### Table of outward shift of the neighbours and maximum shift of a host atom for arsenic vacancies

Outward shift of the neighbours and maximum shift of a host atom of 14 arsenic vacancies, from PET-OMat-S calculations in UPET 0.3.1.

```
crystal     crystal structure                                                defect  mean outward shift of neighbours (Å)  max. shift of a host atom (Å)
NiRhAs                 P4/nmm                          As vacancy, cell of 23 atoms                                 -0.02                           0.06
CaMg2As2                P-3m1                          As vacancy, cell of 29 atoms                                 -0.01                           0.15
GaAs              zinc blende                          As vacancy, cell of 31 atoms                                 -0.19                           0.19
Ca3In2As4                Pnnm            As vacancy (7-fold site), cell of 35 atoms                                  0.03                           0.33
Al3As2P                    Cm            As vacancy (site 3 of 4), cell of 35 atoms                                 -0.17                           0.34
Al2Ga2As3P                 Cm            As vacancy (site 3 of 3), cell of 31 atoms                                 -0.14                           0.44
AlBAs2                    R3m            As vacancy (next to 1 B), cell of 27 atoms                                  0.35                           0.46
Al4As3P                  Amm2            As vacancy (site 2 of 2), cell of 31 atoms                                 -0.15                           0.46
AlGaAsN                  P3m1  As vacancy (next to 3 Al and 1 Ga), cell of 31 atoms                                 -0.13                           0.49
GaAlAs2                  P3m1            As vacancy (site 4 of 6), cell of 47 atoms                                 -0.17                           0.49
B5AsP2N2                   Cm                          As vacancy, cell of 39 atoms                                 -0.05                           0.50
GaInAs2                 P-4m2                          As vacancy, cell of 31 atoms                                 -0.02                           0.55
AlGaSbAs                  R3m                          As vacancy, cell of 27 atoms                                 -0.15                           0.76
AlInAs2                   R3m  As vacancy (next to 3 Al and 1 In), cell of 27 atoms                                 -0.01                           0.92
```

Maximum shift of a host atom ranges from 0.06 Å for the As vacancy in NiRhAs to 0.92 Å for the As vacancy in AlInAs2. In this table, maximum shift of a host atom does not follow outward shift of the neighbours in any clear way. For the 8 crystals that contain aluminium, the mean maximum shift of a host atom is 0.55 Å, compared with 0.30 Å for the rest.